Calculation setup: RPBE, code SIESTA. The table gives band gaps for 8 crystals of space group Pmm2 that contain oxygen. All calculations use structures relaxed previously with PBEsol. Mean atomic mass is fixed by composition and is listed for reference, not as a result.

| crystal | mean atomic mass (u) | band gap (eV) |
|---|---|---|
| ZrTi2NbO8 | 33.99 | 0.00 |
| ZrMoO6 | 35.40 | 0.00 |
| Zr3HfO8 | 48.35 | 4.15 |
| ZrHf2TiO8 | 52.01 | 2.35 |
| ZrHf2GeO8 | 54.07 | 1.20 |
| ZrHf2NbO8 | 55.76 | 0.00 |
| VCoPb2O6 | 62.03 | 0.00 |
| BaZr2PbO6 | 62.30 | 3.37 |

The mean atomic mass of VCoPb2O6 (62.03 u) is close to that of BaZr2PbO6 (62.30 u). Their band gap values, 0.00 eV and 3.37 eV, are not. Knowing the mean atomic mass of a crystal here tells you little about its band gap.